**Calculated work function, surface energy and density of states near the Fermi level of films with (110) faces**

For 13 films with (110) faces, the work function, surface energy and density of states near the Fermi level were calculated with PBEsol, using Quantum ESPRESSO, and the results are collected in the following table.

| crystal | crystal structure | film | work function (eV) | surface energy (J/m²) | DOS within 0.2 eV of the Fermi level (states/eV per atom) |
|---|---|---|---|---|---|
| NiPdSiGe(110) | Pmm2 | 4.6 Å | 4.782 | 1.0 | 0.30 |
| ScCd(110) | CsCl type | 7.4 Å | 3.999 | 1.3 | 1.28 |
| Si2C(110) | Imma | 11.3 Å | 4.717 | 1.4 | 0.22 |
| TaNbC2(110) | P4/mmm | 6.7 Å | 3.575 | 1.8 | 0.41 |
| MgRh(110) | CsCl type | 6.5 Å | 4.419 | 1.8 | 1.00 |
| HfTaC2(110) | P4/mmm | 4.5 Å | 3.162 | 2.1 | 0.29 |
| TaAl(110) | P4/mmm | 9.9 Å | 4.189 | 2.3 | 0.57 |
| NiCu(110) | P4/mmm | 14.0 Å | 5.000 | 2.3 | 1.55 |
| WMoSi4(110) | P4/mmm | 4.5 Å | 4.505 | 2.4 | 0.70 |
| MnCoNi2B2(110) | Fmm2 | 3.6 Å | 4.550 | 2.8 | 0.87 |
| Ni4W(110) | I4/m | 4.0 Å | 4.699 | 3.0 | 1.22 |
| ZrC(110) | rock salt | 9.9 Å | 3.318 | 3.5 | 0.33 |
| W(110) | bcc | 15.6 Å | 4.877 | 3.6 | 0.61 |

The highest surface energy in the table is found for W(110), at 3.6 J/m², and the lowest surface energy for NiPdSiGe(110), at 1.0 J/m². The density of states near the Fermi level and the surface energy appear to vary independently of each other in this set. A mean surface energy of 3.0 J/m² is obtained for the 3 crystals that contain tungsten, and one of 2.0 J/m² for the rest.